# Calculated band gap, density and mean nearest-neighbour distance of crystals of space group C2/m that contain sulfur

Each row holds one of 6 crystals of space group C2/m that contain sulfur. The columns give the band gap, density and mean nearest-neighbour distance, calculated with LDA in GPAW.

```
crystal,band gap (eV),density (g/cm³),mean nearest-neighbour distance (Å)
Ti2FeS4,0.0,4.65,2.274
Hf3Se2S4,0.4,7.01,2.531
GaS,1.6,4.08,2.331
Na3Lu2YS6,1.9,4.70,2.690
Na2LiY3S6,2.0,3.45,2.706
Na3LuY2S6,2.0,4.07,2.700
```

A larger band gap tends to go with a larger mean nearest-neighbour distance. The rule does not hold for every pair. Against the trend, the mean nearest-neighbour distance of GaS is smaller than that of Hf3Se2S4, at 2.331 Å against 2.531 Å. This holds although the band gap of GaS is larger, at 1.6 eV against 0.4 eV. The mean band gap is 2.0 eV for the 3 crystals that contain sodium. It is 0.7 eV for the remaining crystals. Volumes calculated with LDA tend to be slightly smaller than measured ones. The densities come out slightly too high as a result.